Calculated maximum zone-centre phonon frequency without LO shift and minimum direct gap for 21 crystals of two elements. Method: PBE. Code: unnamed code.

\begin{tabular}{lrr}
\hline
crystal & max. phonon at Γ, no LO shift (cm⁻¹) & minimum direct gap (eV) \\
\hline
SrC2 (I4/mmm) & 1858.83 & 2.479 \\
SnC7 (R3) & 1034.20 & 1.027 \\
BeO (P4\_2/mnm) & 956.22 & 7.113 \\
Si3N4 (I-43d) & 905.73 & 4.213 \\
SnO2 (P6\_222) & 856.53 & 1.895 \\
SnC (P3m1) & 793.51 & 0.685 \\
HfO2 (Pbca) & 757.25 & 3.998 \\
BeS (zinc blende) & 557.68 & 5.606 \\
Si3Ge2 (C2/m) & 485.41 & 0.797 \\
Al2S3 (P6\_1) & 483.01 & 3.252 \\
ZnF2 (rutile) & 480.16 & 3.527 \\
Al2S3 (R-3) & 442.92 & 2.411 \\
HfS2 (P2\_1/c) & 391.61 & 1.188 \\
CdF2 (Pnma) & 372.82 & 2.868 \\
SnS2 (I-42d) & 338.08 & 1.896 \\
MgS (wurtzite) & 326.77 & 3.379 \\
ZnS (P3m1) & 325.96 & 2.029 \\
ZnSe (wurtzite) & 200.99 & 1.190 \\
SrS (rock salt) & 172.69 & 2.979 \\
PbI2 (rutile) & 104.60 & 2.196 \\
BaI2 (Pnma) & 98.30 & 3.528 \\
\hline
\end{tabular}

Minimum direct gap runs from 0.685 eV for SnC up to 7.113 eV for BeO. Checked minimum direct gap against maximum zone-centre phonon frequency without LO shift. No clear relation in this set.